For 8 crystals of space group P4/nmm that contain molybdenum the table gives c-axis Drude plasma energy and lattice parameter a, each value calculated at the r2SCAN level with the unnamed plane-wave code.

| crystal | c-axis Drude plasma energy (eV) | a (Å) |
|---|---|---|
| NbMo | 7.69 | 3.21 |
| RuMoN | 3.77 | 2.83 |
| AgMo | 5.34 | 3.25 |
| TaMoN | 2.94 | 3.08 |
| MoSiAs | 3.74 | 3.46 |
| TaMo | 7.05 | 3.20 |
| MoSiGe | 2.42 | 3.26 |
| TiCuMo | 3.87 | 3.14 |

NbMo comes out with the highest c-axis Drude plasma energy in the table, 7.69 eV, while MoSiGe has the lowest, 2.42 eV. Sorting by lattice parameter a leaves the c-axis Drude plasma energies scattered, so for this set there is no clear link between them. The lattice parameter a of AgMo is 3.25 Å and that of MoSiGe is 3.26 Å, about the same. Their c-axis Drude plasma energies, though, come out quite different: 5.34 eV and 2.42 eV.